# Table of band gaps for crystals that contain aluminium

Listed here are 11 crystals that contain aluminium with their band gaps. The values were calculated with revPBE, using SIESTA. Before these calculations, the structures were relaxed with LDA. Mean atomic masses are derived from the formulae, not from the calculations.

```json
[
  {"crystal": "ScAlO3", "structure": "R32", "mean atomic mass (u)": 24, "band gap (eV)": 4.506},
  {"crystal": "AlGaO3", "structure": "R32", "mean atomic mass (u)": 29, "band gap (eV)": 4.455},
  {"crystal": "LuAlO3", "structure": "R32", "mean atomic mass (u)": 50, "band gap (eV)": 4.395},
  {"crystal": "Mg2Sc2AlGaO8", "structure": "Pm", "mean atomic mass (u)": 26, "band gap (eV)": 4.011},
  {"crystal": "AlGa4P5", "structure": "R3m", "mean atomic mass (u)": 46, "band gap (eV)": 1.608},
  {"crystal": "Al2Ga2InAs5", "structure": "R3m", "mean atomic mass (u)": 68, "band gap (eV)": 0.636},
  {"crystal": "MgSc4Al2Cd", "structure": "R-3m", "mean atomic mass (u)": 46, "band gap (eV)": 0.000},
  {"crystal": "Al5W", "structure": "P6_322", "mean atomic mass (u)": 53, "band gap (eV)": 0.000},
  {"crystal": "Al4CuPt", "structure": "I422", "mean atomic mass (u)": 61, "band gap (eV)": 0.000},
  {"crystal": "MnAlFe2", "structure": "Heusler", "mean atomic mass (u)": 48, "band gap (eV)": 0.000},
  {"crystal": "TaAl2Ni", "structure": "I-4m2", "mean atomic mass (u)": 73, "band gap (eV)": 0.000}
]
```

Averaged over the 4 crystals that contain oxygen, the band gap is 4.342 eV. The remaining crystals average 0.321 eV. Crystals with a higher mean atomic mass tend to have a smaller band gap, although the relation is not strict. One exception is Al2Ga2InAs5: its mean atomic mass of 68 u is higher than the 46 u of MgSc4Al2Cd, but its band gap, 0.636 eV, is larger than that of MgSc4Al2Cd, 0.000 eV. Another exception concerns LuAlO3 and AlGa4P5. Of the two, LuAlO3 has the higher mean atomic mass, 50 u as opposed to 46 u, whereas its band gap is larger: 4.395 eV for LuAlO3 and 1.608 eV for AlGa4P5. These calculations say nothing about whether each crystal can be prepared, and some of them exist only on paper.